# Table of minimum direct gap and electron affinity for films that contain carbon

For 8 films that contain carbon, I calculated the minimum direct gap and electron affinity with MS2 in VASP 6.6.1, and the results are in the table below. These calculations start from structures that had already been relaxed with PBEsol.

| crystal | crystal structure | film | minimum direct gap (eV) | electron affinity (eV) |
|---|---|---|---|---|
| K4C4S3N4O(010) | – | 13 Å, O at the surface | 4.777 | 1.02 |
| KCSN(010) | – | 13 Å, S at the surface | 4.688 | 1.50 |
| K4SeC4S3N4(010) | – | 13 Å, Se at the surface | 4.482 | 1.58 |
| K4TeC4S3N4(010) | – | 13 Å, Te at the surface | 4.059 | 1.69 |
| SiC(10-10) | P6_3mc | 8.0 Å, H-capped | 3.118 | 2.20 |
| TiSiC2(11-20) | R3m | 9.5 Å | 1.117 | 3.34 |
| BC2N(110) | P222_1 | 7.7 Å | 0.898 | 4.37 |
| Si3GeC2(010) | Cc | 10.1 Å | 0.795 | 4.76 |

Sorted by electron affinity, the crystals stand in exactly the reverse order from that by minimum direct gap, without exception. Taking the 4 crystals that contain potassium, the mean minimum direct gap is 4.502 eV, against 1.482 eV for the rest. Looking at minimum direct gap, K4C4S3N4O(010) comes out highest at 4.777 eV and Si3GeC2(010) lowest at 0.795 eV.